**Density of states near the Fermi level, surface energy and work function of films with (110) faces: calculated values**

Calculations with PBEsol in VASP 6.6.1 gave the density of states near the Fermi level, surface energy and work function for 14 films with (110) faces, which are tabulated below.

```
crystal,crystal structure,film,DOS within 0.2 eV of the Fermi level (states/eV per atom),surface energy (J/m²),work function (eV)
Ru(110),fcc,5.3 Å,1.365,3.25,4.7
VCo2Sn(110),Heusler,6.3 Å,1.177,1.77,4.5
VIr(110),P4/mmm,11.5 Å,1.087,3.31,4.8
TiVFe2(110),P4/mmm,6.1 Å,0.929,2.66,4.6
TaRe2(110),I4/mmm,11.1 Å,0.890,3.02,4.8
Fe2CoNi(110),P4/mmm,8.1 Å,0.818,2.23,4.9
VPtSi(110),half-Heusler,8.1 Å,0.810,1.94,4.6
RhO2(110),rutile,6.3 Å,0.794,1.38,6.5
TiH2(110),fluorite,7.7 Å,0.486,1.88,3.2
Zn2NiCu(110),Pmmm,6.3 Å,0.455,1.45,4.9
LiGa2Ir(110),Heusler,8.5 Å,0.401,1.16,4.1
MgAg(110),CsCl type,11.6 Å,0.342,0.98,4.2
ScH2(110),fluorite,10.0 Å,0.262,1.42,2.3
NiPtSi2(110),P4mm,9.2 Å,0.231,0.93,4.9
```

In general, a higher surface energy went together with a higher density of states near the Fermi level, although not in every case. One deviation concerned TaRe2(110) and VCo2Sn(110). Although TaRe2(110) had the higher surface energy, with 3.02 J/m² against 1.77 J/m², its density of states near the Fermi level (0.890 states/eV per atom) was lower than that of VCo2Sn(110) (1.177 states/eV per atom). The extremes of the surface energy were 3.31 J/m² for VIr(110) and 0.93 J/m² for NiPtSi2(110).